**Table of mean nearest-neighbour distance, elastic constant C11 and density for crystals with the cubic perovskite structure**

The following table summarises the mean nearest-neighbour distance, elastic constant C11 and density of 10 crystals with the cubic perovskite structure, each calculated with LAK as implemented in VASP 6.6.1.

```
crystal,mean nearest-neighbour distance (Å),C11 (GPa),density (g/cm³)
HfPbO3,2.245,336.4,10.102
SnPbO3,2.219,291.9,9.021
SrHfO3,2.235,361.2,7.417
SrPbO3,2.316,257.5,7.277
BaSnO3,2.256,280.2,6.981
SrSnO3,2.209,313.4,6.219
SrHfSe3,2.834,124.9,5.826
ZrSnO3,2.268,300.3,5.824
MgSnO3,2.164,321.2,4.968
SrHfS3,2.699,162.2,4.859
```

- In most cases, a higher elastic constant C11 goes together with a smaller mean nearest-neighbour distance.
- The trend does not hold for HfPbO3 and SnPbO3. Although HfPbO3 has the higher elastic constant C11 of the two (336.4 GPa against 291.9 GPa), its mean nearest-neighbour distance is larger than that of SnPbO3 (2.245 Å against 2.219 Å).
- The series SrHfO3 361.2 GPa, SrHfS3 162.2 GPa, SrHfSe3 124.9 GPa differs in a single element, taken from successive rows of one group, and the elastic constant C11 drops steadily along it.
- The elastic constant C11 is highest for SrHfO3 (361.2 GPa) and lowest for SrHfSe3 (124.9 GPa).